### Crystals that contain tin: elastic constant C13, volume per atom, elastic constant C11 and bulk modulus

Calculated elastic constant C13, volume per atom, elastic constant C11 and bulk modulus of 11 crystals that contain tin are given below. Method: PET-OMAD-S. Program: UPET.

| crystal | C13 (GPa) | volume per atom (Å³) | C11 (GPa) | bulk modulus (GPa) |
|---|---|---|---|---|
| Si3Sn3N8 (R3) | 124.2 | 12.16 | 256.53 | 173.36 |
| Si3GeSnC3 (P3m1) | 84.5 | 13.91 | 221.63 | 138.35 |
| CuAgSn (I4/mmm) | 73.2 | 17.46 | 116.04 | 87.54 |
| ZnPtSn2 (P-3m1) | 55.7 | 20.76 | 97.55 | 79.68 |
| CuAg3Au2Sn6 (R-3) | 53.3 | 21.85 | 94.70 | 73.83 |
| MgSnSeS (R3m) | 45.6 | 22.07 | 96.53 | 61.26 |
| Si7Ge3Sn4 (R3m) | 43.3 | 24.22 | 99.68 | 63.21 |
| Si3Sn5 (P3m1) | 32.5 | 28.62 | 77.04 | 50.71 |
| Ge5Sn7 (P3m1) | 28.3 | 29.58 | 72.36 | 45.59 |
| CaSc2Sn2 (P4mm) | 26.5 | 33.64 | 60.41 | 31.19 |
| Rb2HgSnTe4 (I-42m) | 8.2 | 35.03 | 28.30 | 16.06 |

Rb2HgSnTe4 has the largest volume per atom in the table (35.03 Å³), Si3Sn3N8 the smallest (12.16 Å³). Ranking the crystals by elastic constant C13 gives the ranking by volume per atom reversed, with no exception.